### Formation energies of crystals that contain thallium

This table holds calculated formation energies of 16 crystals that contain thallium. Method: PBEsol, program: VASP 6.6.1. Unlike the other columns, mean atomic mass needs no calculation beyond the formula.

| crystal | mean atomic mass (u) | formation energy (eV/atom) |
|---|---|---|
| VTlO3 (Pbcm) | 60.66 | −1.9634 |
| MnTlF4 (P-43m) | 55.88 | −1.9569 |
| BaTl2 (P6_3/mmc) | 182.03 | −0.4352 |
| Ga2Tl2Te3Se (Fmm2) | 126.25 | −0.3715 |
| Sr2Zn4InTl (R-3m) | 94.50 | −0.1634 |
| Ti12Zn2TlSn (P-6m2) | 64.27 | −0.1414 |
| LiGa3Tl3Bi (P4mm) | 129.78 | −0.0442 |
| TlBi (P4/mmm) | 206.68 | −0.0111 |
| AlTlSb2 (P-4m2) | 118.72 | 0.0494 |
| In3TlBi2Sb2 (Cm) | 151.29 | 0.0497 |
| Tl5AuBi6 (I4/mmm) | 206.06 | 0.0912 |
| Ga3Tl5 (C2/m) | 153.88 | 0.1236 |
| LiTlCo2 (P6_3/mmc) | 82.30 | 0.3308 |
| Na3Ga2Tl3N6 (P-6) | 64.69 | 0.4055 |
| GaIn3Tl4C6 (Pm) | 93.13 | 1.2513 |
| Tl4C3 (R-3m) | 121.94 | 1.5566 |

The formation energy is highest for Tl4C3, at 1.5566 eV/atom, and lowest for VTlO3, at −1.9634 eV/atom. Sorting by the mean atomic mass leaves the formation energy without a clear pattern. The mean atomic mass barely separates Sr2Zn4InTl from GaIn3Tl4C6 (94.50 u, 93.13 u). The formation energy does: −0.1634 eV/atom for Sr2Zn4InTl, 1.2513 eV/atom for GaIn3Tl4C6.